Calculated formation energy and mean nearest-neighbour distance of crystals of space group Amm2 that contain tellurium

Below are 13 crystals of space group Amm2 that contain tellurium, each with its formation energy and mean nearest-neighbour distance as calculated with PBEsol in VASP 6.6.1.

| crystal | formation energy (eV/atom) | mean nearest-neighbour distance (Å) |
|---|---|---|
| KYHf2Te6 | -0.724 | 2.91 |
| ScZr5GaTe2 | -0.707 | 2.82 |
| Zn4TeSeS2 | -0.627 | 2.39 |
| Zn4TeSe3 | -0.578 | 2.46 |
| Zn4Te2SeS | -0.522 | 2.44 |
| Pb5TeSe2S2 | -0.473 | 2.95 |
| Cd4Te2SeS | -0.456 | 2.64 |
| Sn2Pb4TeSe4S | -0.452 | 2.95 |
| ZnCd3Te4 | -0.372 | 2.72 |
| Zn2Pb4TeSe4S | -0.370 | 2.63 |
| Hg8Te6SeS | -0.146 | 2.70 |
| Hg4Te2SeS | -0.141 | 2.65 |
| TaCuTe3 | 0.072 | 2.65 |

Of all entries, TaCuTe3 reaches the highest formation energy (0.072 eV/atom), while KYHf2Te6 shows the lowest (-0.724 eV/atom). Across these crystals, knowing the formation energy tells little about the mean nearest-neighbour distance. In the series Zn4Te2SeS -0.522 eV/atom, Cd4Te2SeS -0.456 eV/atom, Hg4Te2SeS -0.141 eV/atom, one element moves down its group from entry to entry, and the formation energy increases every time.